### Table of maximum atomic spin moments: crystals that contain chromium

The maximum atomic spin moments below were calculated for 6 crystals that contain chromium with revPBE, using FLEUR. Structures were relaxed beforehand with PBE. Mean atomic mass comes from the formula, not from the calculations.

| crystal | structure | mean atomic mass (u) | max. spin moment of an atom (μB) |
|---|---|---|---|
| TiCrC2 | Fd-3m | 31 | 0.96 |
| CrSb | P6_3/mmc | 87 | 3.15 |
| TiCrCN | P4/mmm | 31 | 2.14 |
| LiCrAsI | P3m1 | 65 | 2.99 |
| CrSb | NiAs type | 87 | 2.86 |
| ZnCr2O4 | spinel | 33 | 2.67 |

The maximum atomic spin moment is largest for CrSb (P6_3/mmc), at 3.15 μB, and smallest for TiCrC2, at 0.96 μB. As maximum atomic spin moment rises, mean atomic mass mostly rises too. Against this tendency, the maximum atomic spin moment of LiCrAsI exceeds that of CrSb (NiAs type) (2.99 μB against 2.86 μB), while its mean atomic mass is lower: 65 u against 87 u.